**Indium-doped crystals: distance to the site's neighbours, substitution energy and change in volume per atom**

Listed below are 13 indium-doped crystals with their distance to the site's neighbours, substitution energy and change in volume per atom, all calculated in VASP 6.6.1 with r2SCAN+D3(BJ).

| crystal | crystal structure | defect | mean distance to neighbours (Å) | substitution energy (eV) | change in volume (%) |
|---|---|---|---|---|---|
| SnO | P4/nmm | In-doped, cell of 32 atoms | 2.32 | 0.100 | -1.6 |
| WMoS4 | P-6m2 | In-doped, cell of 24 atoms | 2.54 | 5.472 | 3.4 |
| NbMo3S8 | Pmm2 | In-doped, cell of 24 atoms | 2.56 | 5.043 | 4.1 |
| WMoTeS3 | P3m1 | In-doped, cell of 24 atoms | 2.57 | 4.179 | 3.4 |
| Ti2SnS6 | P-31m | In-doped, cell of 27 atoms | 2.59 | 3.524 | 0.9 |
| PtSeS | P-3m1 | In-doped, cell of 24 atoms | 2.63 | 0.024 | -0.5 |
| Sn4Se5S3 | Cm | In-doped, cell of 24 atoms | 2.69 | 0.399 | -0.2 |
| PtSnSe4 | P2/m | In-doped, cell of 24 atoms | 2.73 | 0.138 | -3.0 |
| Hf2TeSeS2 | Pm | In-doped, cell of 24 atoms | 2.78 | 3.460 | 1.1 |
| WMoTeSe3 | P3m1 | In-doped, cell of 24 atoms | 2.80 | 3.540 | 2.4 |
| Bi4Se3 | R-3m | In-doped, cell of 28 atoms | 2.85 | -0.367 | -0.9 |
| TiTe2 | CdI2 type | In-doped, cell of 27 atoms | 2.92 | 2.327 | 2.8 |
| ZrSnTe4 | P-3m1 | In-doped, cell of 24 atoms | 2.94 | -0.174 | -0.3 |

Of the crystals listed, In-doped NbMo3S8 has the largest change in volume per atom, at 4.1 %, and In-doped PtSnSe4 the smallest, at -3.0 %. A larger change in volume per atom mostly goes with a higher substitution energy. One exception is In-doped ZrSnTe4. It has a larger change in volume per atom than In-doped PtSnSe4, -0.3 % against -3.0 %, but a lower substitution energy, -0.174 eV against 0.138 eV. The tendency also fails for In-doped TiTe2 compared with In-doped Ti2SnS6. Although In-doped TiTe2 has a larger change in volume per atom, 2.8 % against 0.9 %, its substitution energy is lower: 2.327 eV against 3.524 eV. A mean change in volume per atom of 3.3 % holds for the 4 crystals that contain molybdenum, and one of -0.2 % for the others.